Calculated ionisation energy, minimum direct gap and electron affinity of films with (010) faces

The following table gives the ionisation energy, minimum direct gap and electron affinity of 10 films with (010) faces. Every value in it was calculated with PW91 in Quantum ESPRESSO. These values rest on structures that had already been relaxed, using PBEsol rather than the present method.

| crystal | crystal structure | film | ionisation energy (eV) | minimum direct gap (eV) | electron affinity (eV) |
|---|---|---|---|---|---|
| Zr3Si3Br2N6F4(010) | – | 7 Å, Br at the surface | 5.827 | 2.9 | 3.0 |
| RbHfAgTe3(010) | P2_1/m | 12.5 Å | 4.705 | 1.0 | 3.7 |
| HfSnO4(010) | – | 7 Å, O at the surface | 7.754 | 2.4 | 5.4 |
| Zr3Si3N6Cl2F4(010) | – | 7 Å, Cl at the surface | 5.934 | 2.9 | 3.2 |
| ZrSiN2F2(010) | – | 7 Å, F at the surface | 5.965 | 2.8 | 3.2 |
| Zr3Si3H2N6F4(010) | – | 7 Å, H at the surface | 5.610 | 2.6 | 3.1 |
| RbC2N3(010) | Pbcm | 9.8 Å | 6.231 | 4.5 | 1.8 |
| AlBN2(010) | Pmc2_1 | 10.0 Å | 5.263 | 2.1 | 3.2 |
| Ta2O5(010) | Cmmm | 19.5 Å | 5.647 | 2.0 | 4.7 |
| Hf3Sn3Se4O8(010) | – | 7 Å, Se at the surface | 5.796 | 1.0 | 5.2 |

Where the electron affinity is larger, the minimum direct gap is mostly smaller. I would point to HfSnO4(010) and RbHfAgTe3(010) as a case that goes against this. Although HfSnO4(010) has the larger electron affinity (5.4 eV, compared with 3.7 eV), its minimum direct gap (2.4 eV) is larger than that of RbHfAgTe3(010) (1.0 eV). Among the 6 crystals that contain nitrogen, the minimum direct gap averages 3.0 eV. Among the others it averages 1.6 eV.